### Minimum direct gaps of crystals that contain zirconium

For 13 crystals that contain zirconium, we calculated the minimum direct gaps with AM05, using ABINIT. The results are collected in the table below. The relaxation of the structures was carried out with PBEsol, before the calculations reported here. Unlike the other columns, the mean atomic mass is simply worked out from the formula.

| crystal | structure | minimum direct gap (eV) | mean atomic mass (u) |
|---|---|---|---|
| Cs2ZrI6 | Fm-3m | 1.719 | 124 |
| ZrHf2GeO8 | I-42m | 4.376 | 54 |
| ZrTiPb2O6 | Fm-3m | 2.486 | 65 |
| ZrHf2TiO8 | I-42m | 3.533 | 52 |
| Ba2ZrHfO6 | Fm-3m | 3.343 | 64 |
| Zr2HfSnO8 | I-42m | 3.781 | 51 |
| Sr2ZrTiO6 | Fm-3m | 2.467 | 41 |
| Ca2ZrTiO6 | Fm-3m | 2.501 | 32 |
| Ba2ZrTiO6 | P4/mmm | 2.005 | 51 |
| Ba2ZrTiO6 | P4mm | 2.436 | 51 |
| ZrNiSn | half-Heusler | 0.887 | 90 |
| ZrSiC2 | P6_3mc | 0.652 | 36 |
| ZrHf2SnO8 | I-42m | 3.815 | 58 |

In this table, the mean atomic mass and the minimum direct gap show no clear relation.

Keep in mind that a calculation like this cannot tell whether each of these crystals can be made, and some are known only on paper.